Sheets that contain chlorine and their calculated band gap and mean nearest-neighbour distance

The entries in the table are the band gap and mean nearest-neighbour distance of 16 sheets that contain chlorine, computed with LDA in SIESTA 5.4.2.

| crystal | form | band gap (eV) | mean nearest-neighbour distance (Å) |
|---|---|---|---|
| LiClO4 | single layer | 6.1 | 1.549 |
| NiBrCl | single layer | 0.4 | 2.392 |
| Zn3CdCl8 | single layer | 4.6 | 2.461 |
| ZrHfP2Cl2 | single layer | 1.9 | 2.527 |
| NiRuCl6 | single layer | 0.4 | 2.259 |
| AgBiPCl | single layer | 0.0 | 2.610 |
| ZrTiP2Cl2 | single layer | 1.4 | 2.448 |
| BiTeCl | 2 layers | 1.1 | 2.949 |
| NbWN2Cl2 | single layer | 0.0 | 2.162 |
| ZrSnP2Cl2 | single layer | 0.0 | 2.467 |
| PbCl2 | single layer | 2.9 | 2.877 |
| ZrNCl | single layer | 1.9 | 2.313 |
| ZrMoP2Cl2 | single layer | 0.0 | 2.451 |
| TaInPCl | single layer | 0.0 | 2.489 |
| GaCCl | single layer | 0.0 | 1.997 |
| CdCl2 | parallel, Cl over Cd | 3.9 | 2.604 |

Of the crystals listed, BiTeCl has the largest mean nearest-neighbour distance, 2.949 Å, and LiClO4 the smallest, 1.549 Å. Knowing the band gap of a crystal in this table tells us little about its mean nearest-neighbour distance.